For 12 crystals of space group P-4m2, the band gap, lattice parameter c and volume per atom were calculated with PBE+rVV10L, using VASP, and the results are collected in the table.

| crystal | band gap (eV) | c (Å) | volume per atom (Å³) |
|---|---|---|---|
| HfNbO4 | 0.0 | 5.126 | 10.975 |
| ZrHfO4 | 4.2 | 5.216 | 11.250 |
| LuNbO4 | 1.4 | 5.369 | 11.364 |
| HfSnO4 | 1.8 | 5.349 | 11.437 |
| LuTaN2F2 | 2.2 | 5.462 | 11.950 |
| MgZnO2 | 1.8 | 4.531 | 12.150 |
| LuSbN2F2 | 0.4 | 5.709 | 12.726 |
| Li2MnCoP2 | 0.0 | 5.863 | 13.316 |
| KMgScN2 | 1.4 | 6.255 | 19.265 |
| Ga2AsP | 0.9 | 5.599 | 21.948 |
| ZnGeAs2 | 0.0 | 5.718 | 23.183 |
| In2AsP | 0.0 | 6.045 | 27.590 |

The volume per atom spans from 10.975 Å³ for HfNbO4 to 27.590 Å³ for In2AsP. As a rule, where the volume per atom is larger, the lattice parameter c is larger too. Compare MgZnO2 with LuNbO4: although MgZnO2 has the larger volume per atom, 12.150 Å³ as opposed to 11.364 Å³, its lattice parameter c (4.531 Å) is smaller than that of LuNbO4 (5.369 Å). The comparison of Ga2AsP with Li2MnCoP2 shows yet another exception of the same kind. With 21.948 Å³, Ga2AsP has the larger volume per atom (against 13.316 Å³ for Li2MnCoP2), and still its lattice parameter c, 5.599 Å, is smaller than the 5.863 Å obtained for Li2MnCoP2. A mean volume per atom of 24.240 Å³ is found for the 3 crystals that contain arsenic, compared with 12.715 Å³ for all others.